Using VASP at the PBE level, we obtain the change in volume per atom, distance to the site's neighbours and density of states near the Fermi level of 10 point defects in crystals that contain molybdenum, listed in the table.

```
crystal,crystal structure,defect,change in volume (%),mean distance to neighbours (Å),DOS within 0.4 eV of the Fermi level (states/eV per atom)
Ti2Mo2SiC3,P6_3/mmc,25% Hf,2.267,2.28,0.393
NbAlMoC,P-6m2,12.5% Cd,1.281,3.01,0.487
Nb3Mo3N4,P4mm,25% C,0.957,2.19,0.450
NbMoCN,P3m1,25% O,0.572,2.24,0.418
WMo7N8,P2/m,6.25% O,0.420,2.24,0.474
W5Mo,Cmmm,5% Ta,0.418,2.77,0.493
Ta2NbMo4,Fmm2,12.5% W,0.110,2.97,0.679
AlMo3,Pm-3n,25% Mn,-0.237,2.76,0.631
NiMoSi,half-Heusler,12.5% Co,-0.351,2.41,1.037
MoSiC2,P3m1,"Fe-doped, cell of 32 atoms",-1.653,1.91,0.392
```

NbAlMoC with 12.5% Cd gives the largest distance to the site's neighbours, 3.01 Å. At the other end, Fe-doped MoSiC2 gives 1.91 Å. Sorting by distance to the site's neighbours, we find that the density of states near the Fermi level mostly rises along with it. A case that does not fit is the comparison of NbAlMoC with 12.5% Cd (distance to the site's neighbours 3.01 Å, density of states near the Fermi level 0.487 states/eV per atom) with NiMoSi with 12.5% Co (distance to the site's neighbours 2.41 Å, density of states near the Fermi level 1.037 states/eV per atom), where the larger distance to the site's neighbours is accompanied by a lower density of states near the Fermi level. A further exception appears for Ti2Mo2SiC3 with 25% Hf and Nb3Mo3N4 with 25% C. Although Ti2Mo2SiC3 with 25% Hf has the larger distance to the site's neighbours, with 2.28 Å against 2.19 Å for Nb3Mo3N4 with 25% C, the calculation gives Ti2Mo2SiC3 with 25% Hf a density of states near the Fermi level of 0.393 states/eV per atom, which is lower than the 0.450 states/eV per atom of Nb3Mo3N4 with 25% C. The 3 crystals that contain silicon have a mean distance to the site's neighbours of 2.20 Å, and the others have one of 2.60 Å.